Computed work function, density of states near the Fermi level, mean nearest-neighbour distance and surface energy for films that contain hafnium

The following table summarizes the work function, density of states near the Fermi level, mean nearest-neighbour distance and surface energy calculated for 15 films that contain hafnium, where every calculation used r2SCAN in VASP.

| crystal | crystal structure | film | work function (eV) | DOS within 0.2 eV of the Fermi level (states/eV per atom) | mean nearest-neighbour distance (Å) | surface energy (J/m²) |
|---|---|---|---|---|---|---|
| HfTaB2(110) | P4/mmm | 9.3 Å | 5.0 | 0.541 | 2.30 | 2.285 |
| HfVSi(100) | P4/nmm | 7.2 Å | 4.2 | 0.807 | 2.56 | 2.780 |
| HfMo2Si6(001) | C222 | 19.5 Å | 4.2 | 0.332 | 2.53 | 2.116 |
| HfN(10-10) | NiAs type | 10.8 Å | 3.9 | 0.357 | 2.22 | 2.248 |
| HfAl2(10-10) | P6_3/mmc | 4.5 Å | 3.9 | 0.767 | 2.70 | 1.843 |
| Hf3Si2(100) | P4/mbm | 14.0 Å | 3.9 | 0.721 | 2.61 | 2.516 |
| HfTiNbC3(110) | I4mm | 8.9 Å | 3.8 | 0.221 | 2.16 | 1.619 |
| HfNbC2(11-20) | P-6m2 | 8.0 Å | 3.7 | 0.459 | 2.17 | 3.498 |
| HfTiC(010) | Cmmm | 15.3 Å | 3.6 | 0.601 | 2.17 | 2.687 |
| HfWC(11-20) | P3m1 | 6.2 Å | 3.4 | 0.587 | 2.10 | 3.201 |
| HfTa2C3(010) | Immm | 9.0 Å | 3.3 | 0.192 | 2.17 | 1.656 |
| HfTi2CN2(010) | Imm2 | 4.3 Å | 2.6 | 0.472 | 2.10 | 1.747 |
| Zr2HfN3(010) | Immm | 4.5 Å | 2.5 | 0.398 | 2.22 | 1.620 |
| ZrHf2CN2(110) | I4mm | 9.1 Å | 2.4 | 0.189 | 2.19 | 1.653 |
| Hf6CN5(100) | C2/m | 13.5 Å | 2.0 | 0.244 | 2.21 | 1.531 |

In general, a higher density of states near the Fermi level goes along with a higher surface energy in this set. This trend does not hold for every pair, however. Of HfAl2(10-10) and HfNbC2(11-20), HfAl2(10-10) has the higher density of states near the Fermi level (0.767 states/eV per atom against 0.459 states/eV per atom), yet its surface energy (1.843 J/m²) is lower than that of HfNbC2(11-20) (3.498 J/m²).